### Results for films that contain oxygen: electron affinity, ionisation energy and band gap

Calculations with LDA, carried out in GPAW, provide the electron affinity, ionisation energy and band gap of the 12 films that contain oxygen listed below. Structural relaxation was carried out in advance with r2SCAN, not with the method used for the values reported here.

| crystal | crystal structure | film | electron affinity (eV) | ionisation energy (eV) | band gap (eV) |
|---|---|---|---|---|---|
| Bi2O3(100) | P2_1/c | 10.8 Å | 2.15 | 4.512 | 2.359 |
| BaTeO3(001) | P2_1/m | 20.3 Å | 2.64 | 5.356 | 2.715 |
| MgO(11-20) | wurtzite | 9.9 Å | 2.94 | 5.999 | 3.060 |
| ZrSO(100) | P4/nmm | 9.0 Å | 4.68 | 6.245 | 1.567 |
| HfO2(110) | I4_1/amd | 8.4 Å | 2.86 | 6.642 | 3.786 |
| NbBiO4(110) | Cmc2_1 | 11.3 Å | 4.34 | 6.783 | 2.446 |
| Al4GeO8(001) | C2/m | 15.2 Å | 4.79 | 6.884 | 2.089 |
| SiO2(001) | rutile | 6.7 Å | 4.62 | 7.112 | 2.487 |
| Li2SO4(001) | P2_1/c | 7.9 Å | 1.43 | 7.212 | 5.782 |
| MgHf2O5(010) | Cmcm | 10.3 Å | 3.97 | 7.363 | 3.391 |
| HfSnO4(100) | Cmmm | 13.5 Å | 6.35 | 7.798 | 1.450 |
| GeSnO4(100) | P-42_1m | 6.9 Å | 6.41 | 8.082 | 1.677 |

Of the crystals in the table, Li2SO4(001) has the largest band gap, at 5.782 eV, and HfSnO4(100) has the smallest, at 1.450 eV. A tendency is apparent: where the electron affinity is larger, the band gap is usually smaller. The tendency is not followed by MgHf2O5(010) and Bi2O3(100). Here MgHf2O5(010) has the larger electron affinity, 3.97 eV compared with 2.15 eV, while its band gap of 3.391 eV is larger than the value of 2.359 eV for Bi2O3(100).